This table reports calculated volume per atom and density for 12 crystals that contain tellurium. The calculations were made with MACE-MPA-0 in MACE. Unlike the other columns, the mean atomic mass was not calculated but derived from the formula of each crystal.

| crystal | structure | volume per atom (Å³) | density (g/cm³) | mean atomic mass (u) |
|---|---|---|---|---|
| Sc6NiTe2 | P-62m | 21.8 | 4.9 | 65 |
| CoTe | NiAs type | 17.7 | 8.8 | 93 |
| NaBiTe2 | R-3m | 33.6 | 6.0 | 122 |
| Pb4Te3Se | P4/mmm | 34.2 | 7.8 | 161 |
| BaAlGaTe4 | I222 | 36.9 | 4.8 | 106 |
| La2Te2BrCl | P2_1/c | 29.7 | 6.1 | 108 |
| Mg2Zn2Te3Se | Pmm2 | 30.4 | 4.4 | 80 |
| Li2Fe3TeO8 | P6_3mc | 11.2 | 4.6 | 31 |
| CoTe2 | Pnnm | 21.8 | 8.0 | 105 |
| TeS3 | Im-3m | 20.8 | 4.5 | 56 |
| MgNiTe2 | P-4m2 | 28.9 | 4.9 | 85 |
| Mg2Zn2Te2SeS | P4mm | 22.8 | 5.0 | 68 |

Among these crystals, the volume per atom reaches its maximum of 36.9 Å³ for BaAlGaTe4 and its minimum of 11.2 Å³ for Li2Fe3TeO8. A higher mean atomic mass usually goes together with a larger volume per atom in this table. CoTe does not fit this tendency: its mean atomic mass is higher than that of Mg2Zn2Te2SeS (93 u against 68 u), yet its volume per atom is smaller (17.7 Å³ against 22.8 Å³).